## Formation energy, maximum zone-centre phonon frequency without LO shift and minimum direct gap for a set of crystals of space group P-42_1m

The formation energy, maximum zone-centre phonon frequency without LO shift and minimum direct gap of 6 crystals of space group P-42_1m were computed with the unnamed plane-wave code, using PBEsol, and are shown in the following table.

\begin{tabular}{lrrr}
\hline
crystal & formation energy (eV/atom) & max. phonon at Γ, no LO shift (cm⁻¹) & minimum direct gap (eV) \\
\hline
MgTe3 & -0.230 & 234.6 & 0.60 \\
BaTe3 & -0.923 & 144.9 & 0.71 \\
MgTaNbO6 & -2.845 & 866.9 & 2.48 \\
BeTe3 & 0.213 & 334.4 & 0.63 \\
GeSnO4 & -1.707 & 781.2 & 0.98 \\
WO3 & -2.205 & 1037.7 & 1.18 \\
\hline
\end{tabular}

As a rule, the maximum zone-centre phonon frequency without LO shift is higher where the minimum direct gap is larger, though the rule is not strict. One exception is BaTe3. Its minimum direct gap is larger than that of MgTe3 (0.71 eV against 0.60 eV), and still its maximum zone-centre phonon frequency without LO shift, at 144.9 cm⁻¹, is lower than that of MgTe3, at 234.6 cm⁻¹. The mean maximum zone-centre phonon frequency without LO shift is 238.0 cm⁻¹ for the 3 crystals that contain tellurium and 895.3 cm⁻¹ for all others.